This table holds 6 point defects in crystals that contain aluminium. Its columns give the maximum atomic spin moment and distance to the site's neighbours. All values came from rev-vdW-DF2 calculations in VASP.

```
crystal    crystal structure                      defect  max. spin moment of an atom (μB)  mean distance to neighbours (Å)
AlBN2                     Cm   C-doped, cell of 36 atoms                              0.32                             1.48
AlClO                   Pmmn   N-doped, cell of 24 atoms                              0.45                             1.96
CrAlCl2O2               Pmm2  Co-doped, cell of 24 atoms                              2.66                             2.07
AlB3N4                    Pm  Hg-doped, cell of 32 atoms                              0.28                             2.19
ScAlSe3                 P3m1  Sn-doped, cell of 35 atoms                              0.15                             2.73
AlPS4                   I222                     4.17% I                              0.21                             2.79
```

A larger distance to the site's neighbours generally went with a smaller maximum atomic spin moment. This was a tendency, not a strict rule. Compare Co-doped CrAlCl2O2 with C-doped AlBN2. The distance to the site's neighbours of Co-doped CrAlCl2O2 was 2.07 Å, that of C-doped AlBN2 was 1.48 Å. The maximum atomic spin moment came to 2.66 μB and 0.32 μB. So the maximum atomic spin moment of Co-doped CrAlCl2O2 was larger, against the tendency. The largest distance to the site's neighbours belonged to AlPS4 with 4.17% I. It came to 2.79 Å. The smallest belonged to C-doped AlBN2, at 1.48 Å.